Gathered in the table are 14 crystals of four elements, together with their density and mean nearest-neighbour distance as calculated with UPET using PET-OMat-S. Mean atomic masses are included for reference and follow from the formulas rather than from any calculation.

\begin{tabular}{lrrr}
\hline
crystal & density (g/cm³) & mean atomic mass (u) & mean nearest-neighbour distance (Å) \\
\hline
AlCuNCl (R3m) & 3.510 & 35 & 2.023 \\
TiSi2SnC2 (P3m1) & 4.732 & 41 & 2.078 \\
Sc2GaInN4 (P3m1) & 4.810 & 41 & 2.067 \\
NiPd2RuSi4 (Pm) & 7.232 & 61 & 2.389 \\
KIn2PC (P4mm) & 3.932 & 62 & 2.523 \\
NbFePb2O6 (P4/mmm) & 8.217 & 66 & 2.149 \\
ZrHfNb2Si4 (Pmmm) & 6.941 & 71 & 2.639 \\
ZrWBC (R3m) & 10.265 & 74 & 2.256 \\
ZnCoNiSn (P4mm) & 9.037 & 75 & 2.599 \\
HfTiPb2S6 (Amm2) & 5.600 & 83 & 2.429 \\
Mn2CdPdSb2 (R3m) & 6.981 & 95 & 2.707 \\
Sn3PbSe2S2 (P4/mmm) & 6.033 & 98 & 2.999 \\
ZrCo6Pt4Si2 (P-6m2) & 12.104 & 99 & 2.522 \\
ZrInCoAu (P4mm) & 10.488 & 115 & 2.794 \\
\hline
\end{tabular}

The data suggest that the mean nearest-neighbour distance is generally larger in crystals whose mean atomic mass is higher. One pair that goes against it is ZrWBC and KIn2PC. Although ZrWBC has the higher mean atomic mass, 74 u compared with 62 u, its mean nearest-neighbour distance of 2.256 Å is smaller than the 2.523 Å of KIn2PC.

Likewise, HfTiPb2S6 has a higher mean atomic mass than ZrHfNb2Si4, with 83 u against 71 u, but its mean nearest-neighbour distance of 2.429 Å is nonetheless smaller than that of ZrHfNb2Si4, which is 2.639 Å. At one end of the range of mean nearest-neighbour distances stands Sn3PbSe2S2 with 2.999 Å, at the other AlCuNCl with 2.023 Å.